The table below lists the mean nearest-neighbour distance and density of 9 crystals of space group I422 that contain copper, calculated with PET-OMat-S in UPET 0.3.1. Unlike the other columns, the mean atomic mass is taken from the formula rather than from any calculation.

```
crystal  mean atomic mass (u)  mean nearest-neighbour distance (Å)  density (g/cm³)
In4CuAg                105.12                                2.886             7.97
In4CuAu                119.97                                2.884             9.13
MnIn4Cu                 96.29                                2.792             7.90
Al4CuAu                 61.41                                2.638             6.24
Al4CuPt                 61.09                                2.598             6.44
ZnAl4Cu                 39.48                                2.575             4.22
Al4CuRh                 45.73                                2.569             4.93
Al4CuRu                 45.42                                2.553             4.81
Al4CoCu                 38.40                                2.498             4.46
```

Of the crystals listed, In4CuAg has the largest mean nearest-neighbour distance, at 2.886 Å, while Al4CoCu has the smallest, at 2.498 Å. As a rule, though not without exceptions, a higher mean atomic mass goes together with a larger mean nearest-neighbour distance in this table. An exception is In4CuAu: its mean atomic mass (119.97 u) is higher than that of In4CuAg (105.12 u), yet its mean nearest-neighbour distance (2.884 Å) is smaller than that of In4CuAg (2.886 Å).